All entries in the table below, the density of states near the Fermi level and maximum atomic spin moment of 7 crystals of space group Fm-3m that contain oxygen, are results of calculations with LAK performed in VASP 6.6.1. The geometries used here come from an earlier relaxation with PBE.

| crystal | DOS within 0.2 eV of the Fermi level (states/eV per atom) | max. spin moment of an atom (μB) |
|---|---|---|
| Ba2FeMoO6 | 0.196 | 3.950 |
| Y2AlRuO6 | 0.274 | 0.767 |
| Ba2LaIrO6 | 0.359 | 1.262 |
| Y2TiAlO6 | 0.404 | 0.548 |
| Y2AlFeO6 | 0.425 | 0.884 |
| Ba2InReO6 | 0.438 | 1.756 |
| CoPb2TeO6 | 0.628 | 2.657 |

The density of states near the Fermi level is highest for CoPb2TeO6 (0.628 states/eV per atom) and lowest for Ba2FeMoO6 (0.196 states/eV per atom). In this table, the density of states near the Fermi level and the maximum atomic spin moment show no clear relation to each other.